Table of mean nearest-neighbour distance, electron mean free path at 300 K and phonon-limited resistivity at 300 K for crystals of the Cu3Au type

This table gives mean nearest-neighbour distance, electron mean free path at 300 K and phonon-limited resistivity at 300 K for 11 crystals of the Cu3Au type. The values are not measured. They were calculated with PBEsol, using the unnamed plane-wave code.

| crystal | mean nearest-neighbour distance (Å) | electron mean free path at 300 K (nm) | resistivity from phonons at 300 K (μΩ cm) |
|---|---|---|---|
| TaRu3 | 2.73 | 5 | 11.93 |
| AgW3 | 2.81 | 7 | 12.35 |
| CuMo3 | 2.72 | 7 | 10.59 |
| HfRh3 | 2.75 | 8 | 11.51 |
| LaIn3 | 3.33 | 8 | 15.83 |
| ScPt3 | 2.79 | 9 | 15.11 |
| YIn3 | 3.23 | 10 | 12.63 |
| TaCo3 | 2.54 | 10 | 11.52 |
| LuPt3 | 2.85 | 10 | 14.43 |
| ZrIr3 | 2.78 | 10 | 10.16 |
| Cu3Pd | 2.58 | 33 | 2.67 |

Crystals with a higher phonon-limited resistivity at 300 K mostly have a larger mean nearest-neighbour distance as well. This is a tendency, not a strict rule. The tendency does not hold for TaCo3 and ZrIr3. For TaCo3, the phonon-limited resistivity at 300 K is 11.52 μΩ cm and the mean nearest-neighbour distance is 2.54 Å. For ZrIr3, they are 10.16 μΩ cm and 2.78 Å. So TaCo3 has the higher phonon-limited resistivity at 300 K but the smaller mean nearest-neighbour distance. LaIn3 has the largest mean nearest-neighbour distance, 3.33 Å. TaCo3 has the smallest, 2.54 Å.